**Data set: films that contain palladium and their mean nearest-neighbour distance and density of states near the Fermi level**

This exercise uses calculated data for 8 films that contain palladium. The table gives mean nearest-neighbour distance and density of states near the Fermi level, obtained with r2SCAN in the unnamed code.

```
crystal             crystal structure                    film  mean nearest-neighbour distance (Å)  DOS within 0.2 eV of the Fermi level (states/eV per atom)
ThPd(001)                        Pnma                   5.8 Å                                 2.83                                                        1.4
BaPdAs(11-20)                   P-6m2                  10.8 Å                                 2.75                                                        0.8
MgPd2Pt5(100)                  I4/mmm                   9.7 Å                                 2.72                                                        1.1
BaPdSiGe2(100)                   I4mm                   4.5 Å                                 2.65                                                        0.6
Hf2Ti2PdSi6Ge(100)                  –  9 Å, Pd at the surface                                 2.53                                                        0.5
ScPd7As2(100)                  I4/mmm                   4.0 Å                                 2.50                                                        0.5
PdSe2(001)                       Pa-3                  15.8 Å                                 2.45                                                        0.5
NiPdSiGe(100)                       –  8 Å, Ge at the surface                                 2.33                                                        0.4
```

There is a general trend between the mean nearest-neighbour distance and the density of states near the Fermi level. It is not strict, but a larger mean nearest-neighbour distance mostly means a higher density of states near the Fermi level. BaPdAs(11-20) and MgPd2Pt5(100) run against this tendency. Although BaPdAs(11-20) has the larger mean nearest-neighbour distance (2.75 Å, compared with 2.72 Å for MgPd2Pt5(100)), its density of states near the Fermi level of 0.8 states/eV per atom is lower than the 1.1 states/eV per atom of MgPd2Pt5(100). The highest density of states near the Fermi level in the table belongs to ThPd(001), at 1.4 states/eV per atom. The lowest belongs to NiPdSiGe(100), at 0.4 states/eV per atom. Consider only the 3 crystals that contain germanium. Their mean density of states near the Fermi level comes to 0.5 states/eV per atom. The remaining crystals give a mean of 0.9 states/eV per atom.